Computed volume per atom, density and net spin moment per atom, crystals of four elements

Scope: 6 crystals of four elements. Quantities: volume per atom, density and net spin moment per atom. Method: PBEsol, run in VASP.

```
crystal              volume per atom (Å³)  density (g/cm³)  net moment per atom (μB)
FeNiSbI (P3m1)                      17.75              8.5                      0.28
Ba2RuPbO6 (P4/mmm)                  14.65              7.7                      0.28
LaScMn2O6 (P-3m1)                   12.44              5.2                      0.80
Na2LiMnF6 (Fm-3m)                   11.54              3.2                      0.40
AlFe2Co4Si (P4/nmm)                 10.92              7.6                      1.31
Hf2TiVO8 (P-4m2)                    10.09              8.0                      0.08
```

The extremes of net spin moment per atom are 1.31 μB for AlFe2Co4Si and 0.08 μB for Hf2TiVO8. Most crystals with a higher density show a smaller net spin moment per atom. Compare AlFe2Co4Si and Na2LiMnF6. The density is 7.6 g/cm³ for AlFe2Co4Si and 3.2 g/cm³ for Na2LiMnF6, and the net spin moment per atom is 1.31 μB for AlFe2Co4Si and 0.40 μB for Na2LiMnF6. The crystal with the higher density thus has the larger net spin moment per atom, against the tendency.